The following values of volume per atom and band gap for 6 crystals that contain cadmium are calculated, not measured. The calculations used AM05 as implemented in VASP 6.6.1. Mean atomic masses are taken from the chemical formula rather than from the calculations.

| crystal | structure | volume per atom (Å³) | mean atomic mass (u) | band gap (eV) |
|---|---|---|---|---|
| CdSeO3 | Pnma | 11.85 | 47.9 | 0.00 |
| KYCdN2 | P-4m2 | 22.16 | 53.7 | 0.25 |
| RbYCdN2 | P-4m2 | 23.18 | 63.0 | 0.20 |
| CsYCdN2 | P-4m2 | 24.27 | 72.4 | 0.30 |
| CdGeAs2 | I-42d | 25.29 | 83.7 | 0.00 |
| CdHgPCl | P3m1 | 28.27 | 94.9 | 0.00 |

For KYCdN2 0.25 eV, RbYCdN2 0.20 eV, CsYCdN2 0.30 eV, which differ only in one element taken from successive rows of the same group, the band gap does not vary monotonically. In this table there is no clear relation between the band gap and the volume per atom. The 3 crystals that contain yttrium have a mean band gap of 0.25 eV. For the remainder the mean is 0.00 eV.